This table gives the Debye temperature and elastic constant C44 for 8 crystals of three elements. The values come from calculations with Stillinger-Weber, done in LAMMPS.

| crystal | elastic Debye temperature (K) | C44 (GPa) |
|---|---|---|
| CdHg4Te5 (I-4m2) | 147.0 | 19 |
| Zn4HgS5 (I-4m2) | 249.2 | 22 |
| ZnHgS2 (R3m) | 255.1 | 23 |
| ZnCdTe2 (I-42d) | 198.6 | 25 |
| Zn4Te3Se (P-43m) | 239.1 | 30 |
| Cd6Se5S (P3m1) | 265.6 | 30 |
| Zn3Te2S (I-4m2) | 267.5 | 32 |
| ZnCd2S3 (I-4m2) | 321.3 | 34 |

The Debye temperature of ZnCd2S3 is 321.3 K, the highest in the table. The Debye temperature of CdHg4Te5 is 147.0 K, the lowest. The table shows a link between the two properties. A higher Debye temperature mostly comes with a higher elastic constant C44. Compare Zn4HgS5 with ZnCdTe2. The Debye temperature is higher for Zn4HgS5 (249.2 K) than for ZnCdTe2 (198.6 K). Still, the elastic constant C44 of Zn4HgS5 is lower, at 22 GPa against 25 GPa. ZnHgS2 and Zn4Te3Se also depart from the trend. With 255.1 K, ZnHgS2 has a higher Debye temperature than Zn4Te3Se, which has 239.1 K. The elastic constant C44 of ZnHgS2 (23 GPa) is still lower than the elastic constant C44 of Zn4Te3Se (30 GPa). The mean Debye temperature is 271.7 K for the 5 crystals that contain sulfur. It is 194.9 K for the remaining crystals.